I used VASP 6.6.1 with r2SCAN+rVV10 to calculate the mean nearest-neighbour distance, lattice parameter b, band gap and effective hole mass of the 7 crystals of space group P1 in this table.

<table>
<tr><th>crystal</th><th>mean nearest-neighbour distance (Å)</th><th>b (Å)</th><th>band gap (eV)</th><th>hole mass (mₑ)</th></tr>
<tr><td>SnPb2O4</td><td>2.109</td><td>5.849</td><td>2.3</td><td>1.370</td></tr>
<tr><td>Ge2SeS</td><td>2.457</td><td>7.416</td><td>1.1</td><td>0.981</td></tr>
<tr><td>Sn8Se5S3</td><td>2.669</td><td>7.588</td><td>0.9</td><td>0.273</td></tr>
<tr><td>Ge4Sn4Se7S</td><td>2.580</td><td>7.877</td><td>1.1</td><td>0.390</td></tr>
<tr><td>Ge5Sn3Se8</td><td>2.589</td><td>6.004</td><td>1.0</td><td>0.394</td></tr>
<tr><td>W3Te4S2</td><td>2.548</td><td>5.910</td><td>1.0</td><td>1.106</td></tr>
<tr><td>Sn3Sb6Te7Se5</td><td>2.930</td><td>7.344</td><td>0.4</td><td>0.217</td></tr>
</table>

SnPb2O4 has the largest effective hole mass in the table, 1.370 mₑ, and Sn3Sb6Te7Se5 has the smallest effective hole mass, 0.217 mₑ. On the whole, the effective hole mass is smaller where the mean nearest-neighbour distance is larger. I note Ge5Sn3Se8 against Ge4Sn4Se7S as an exception: the mean nearest-neighbour distance is 2.589 Å vs. 2.580 Å, so the mean nearest-neighbour distance of Ge5Sn3Se8 is larger, while its effective hole mass, 0.394 mₑ, is larger than the 0.390 mₑ I get for Ge4Sn4Se7S.